For 13 crystals that contain rhodium we calculated the volume per atom and density of states near the Fermi level with PBEsol in VASP 6.6.1, and the results are in the table below.

| crystal | structure | volume per atom (Å³) | DOS within 0.2 eV of the Fermi level (states/eV per atom) |
|---|---|---|---|
| HfRhSn | P-62m | 18.469 | 0.54 |
| Al3Ni2Rh | P-3m1 | 12.307 | 0.55 |
| Rh3Ru7 | P-6m2 | 13.379 | 0.97 |
| Zr2Rh | I4/mcm | 19.210 | 1.36 |
| Co2RhRu | P2/m | 12.443 | 1.63 |
| Al2CuRh | P4mm | 13.546 | 0.42 |
| Al6Pt3Rh | P3m1 | 15.692 | 0.26 |
| LaRh5 | P6/mmm | 16.887 | 1.22 |
| Al5PtRh4 | P4/m | 13.381 | 0.27 |
| Al2Cu2Rh | R3m | 13.283 | 0.46 |
| Rh2Sb | antifluorite | 17.666 | 0.41 |
| Rh3Mo7 | P3m1 | 14.907 | 1.06 |
| RhTe2 | CdI2 type | 23.341 | 0.53 |

Sorting by volume per atom does not bring the density of states near the Fermi level into any recognisable order. Rh3Ru7 and Al5PtRh4 are a good example that a similar volume per atom does not mean a similar density of states near the Fermi level: 13.379 Å³ and 13.381 Å³, but 0.97 states/eV per atom and 0.27 states/eV per atom.

In terms of density of states near the Fermi level, Al6Pt3Rh sits at the low end with 0.26 states/eV per atom and Co2RhRu at the high end with 1.63 states/eV per atom. If we split the table, the 5 crystals that contain aluminium average 0.39 states/eV per atom in density of states near the Fermi level, and the remaining ones 0.96 states/eV per atom.